Each of the 12 crystals that contain boron below is given with its shear modulus, formation energy, bulk modulus and maximum zone-centre phonon frequency without LO shift. These were calculated with MACE-MPA-0 in MACE.

| crystal | structure | shear modulus (GPa) | formation energy (eV/atom) | bulk modulus (GPa) | max. phonon at Γ, no LO shift (cm⁻¹) |
|---|---|---|---|---|---|
| AuB3O6 | C2 | 20 | -1.8646 | 68.0 | 1355.8 |
| CaZrB4C4 | P4/m | 105 | -0.3227 | 206.1 | 1340.3 |
| LaNdB4C4 | P4/m | 101 | -0.4850 | 198.7 | 1316.2 |
| Sr2HgB2O6 | R-3m | 20 | -2.4034 | 89.5 | 1150.1 |
| VMnB4 | Pmmm | 196 | -0.5273 | 251.1 | 906.0 |
| B4PN3 | P-43m | 103 | -0.5216 | 222.0 | 842.2 |
| Co4B3 | C2/c | 105 | -0.2816 | 235.4 | 721.8 |
| GaCuBS4 | I-4 | 28 | -0.3949 | 50.3 | 544.3 |
| Co2PdB | Pnma | 67 | -0.1303 | 211.4 | 532.9 |
| AlGa4BP6 | Cm | 41 | -0.3202 | 81.7 | 501.1 |
| AlInBAs3 | P3m1 | 26 | 0.0457 | 69.2 | 445.5 |
| Al2BSb2As | Cm | 28 | 0.0036 | 68.6 | 441.5 |

At 0.0457 eV/atom, the formation energy of AlInBAs3 is the highest here. The formation energy of Sr2HgB2O6, -2.4034 eV/atom, is the lowest. Most pairs of crystals follow one pattern. The one with the higher formation energy has the lower maximum zone-centre phonon frequency without LO shift. Compare CaZrB4C4 and VMnB4. The formation energy is higher for CaZrB4C4 (-0.3227 eV/atom) than for VMnB4 (-0.5273 eV/atom). The maximum zone-centre phonon frequency without LO shift is higher for CaZrB4C4 (1340.3 cm⁻¹) than for VMnB4 (906.0 cm⁻¹). The formation energy of CaZrB4C4 (-0.3227 eV/atom) is close to that of AlGa4BP6 (-0.3202 eV/atom). The maximum zone-centre phonon frequency without LO shift, though, is 1340.3 cm⁻¹ for CaZrB4C4 and 501.1 cm⁻¹ for AlGa4BP6.